## Minimum direct gap and volume per atom across crystals that contain indium

The numbers below are calculated, not measured. They give minimum direct gap and volume per atom for 10 crystals that contain indium, from PBE runs in VASP. The mean atomic mass is not a result of the runs. It comes from the formula.

| crystal | structure | minimum direct gap (eV) | mean atomic mass (u) | volume per atom (Å³) |
|---|---|---|---|---|
| AlIn3P4 | Cm | 1.0 | 61.9 | 24.903 |
| Al3In3As2P4 | Cm | 1.2 | 58.3 | 24.433 |
| Ga3InAs3P | Pmm2 | 0.2 | 72.5 | 24.377 |
| Al2Ga2InP5 | Cm | 1.7 | 46.3 | 21.857 |
| Al2In3BP6 | Cm | 0.6 | 49.6 | 21.675 |
| Zn2GaInO5 | P6_3/mmc | 1.2 | 43.9 | 12.269 |
| Sc3GaInN5 | R3m | 1.7 | 38.9 | 11.483 |
| InAlN2 | C2/m | 1.4 | 42.5 | 11.007 |
| Sc3Al2InN6 | P4mm | 0.5 | 32.3 | 10.945 |
| Al5InN6 | R32 | 2.1 | 27.8 | 10.875 |

There is a rough trend. A higher mean atomic mass mostly comes with a larger volume per atom. The trend breaks for Ga3InAs3P and AlIn3P4. Their mean atomic masses are 72.5 u and 61.9 u, their volumes per atom 24.377 Å³ and 24.903 Å³. So Ga3InAs3P has the higher mean atomic mass but a smaller volume per atom. I split the table. The 5 crystals that contain phosphorus average 23.449 Å³ in volume per atom. The remaining ones average 11.316 Å³. Al5InN6 has the smallest volume per atom here, 10.875 Å³. At the other end is AlIn3P4, with 24.903 Å³.